### Computed defect formation energy and density of states near the Fermi level of point defects in crystals that contain silicon

Here are 18 point defects in crystals that contain silicon. For each one we give the defect formation energy and density of states near the Fermi level, calculated with PBEsol in the unnamed code.

```
crystal	crystal structure	defect	defect formation energy (eV)	DOS within 0.4 eV of the Fermi level (states/eV per atom)
Pt2SiGe	Pm	Si-on-Ge antisite (site 2 of 4), cell of 32 atoms	-0.34	0.3
ZrHfTi2Si8	Cm	Ti-on-Si antisite (site 2 of 6), cell of 24 atoms	0.05	0.3
Si2GeSnC2	P3m1	C vacancy (next to 1 Si), cell of 23 atoms	0.67	0.3
Zr6Co4Si5Ge	Cm	Si interstitial, cell of 49 atoms	0.87	0.7
SiSn9	R3m	Sn vacancy (site 5 of 9), cell of 29 atoms	1.58	0.3
Ti8Si7Ge	C2/m	Ti vacancy (site 3 of 3), cell of 31 atoms	1.72	0.6
Hf2Ti5IrSi8	Pm	Ti vacancy (site 1 of 5), cell of 31 atoms	2.14	0.4
SiGe7Sn2	Cm	Sn vacancy (next to 4 Ge), cell of 29 atoms	2.28	0.2
CoNi3Si3Ge	Pm	Ge-on-Ni antisite (next to 2 Co, 2 Ge, 2 Ni and 4 Si), cell of 32 atoms	2.76	0.3
CoPtSi2	Pmn2_1	Co-on-Si antisite (site 1 of 2), cell of 32 atoms	2.77	0.4
CoNiSi2	Pmn2_1	Ni-on-Si antisite (site 1 of 2), −1.5% biaxial strain in the (100) plane, cell of 32 atoms	2.80	0.5
Zr2TaCo2Si3	Cmc2_1	Ta vacancy, cell of 47 atoms	3.46	0.7
ThIrSi3	I4mm	Si-on-Ir antisite, −2% biaxial strain in the (001) plane, cell of 25 atoms	3.80	0.5
HfTa2Si6	C222	Hf vacancy, cell of 35 atoms	4.05	0.3
NbSi2	P6_422	Nb-on-Si antisite, cell of 27 atoms	4.30	0.4
CoNi3Si8	Cmmm	Si interstitial, cell of 25 atoms	4.30	0.3
W3MoSi8	P2/m	C interstitial, cell of 25 atoms	4.41	0.2
Sc4Ir7Si6	Im-3m	Sc vacancy, cell of 33 atoms	4.56	0.5
```

There is no clear link between the density of states near the Fermi level and the defect formation energy here. The highest defect formation energy belongs to the Sc vacancy in Sc4Ir7Si6 (4.56 eV). The lowest defect formation energy belongs to the Si-on-Ge antisite in Pt2SiGe (-0.34 eV). The mean defect formation energy is 1.33 eV for the 6 crystals that contain germanium. It is 3.19 eV for all the others. The defect energies are for neutral defects, with atoms exchanged with the pure elements.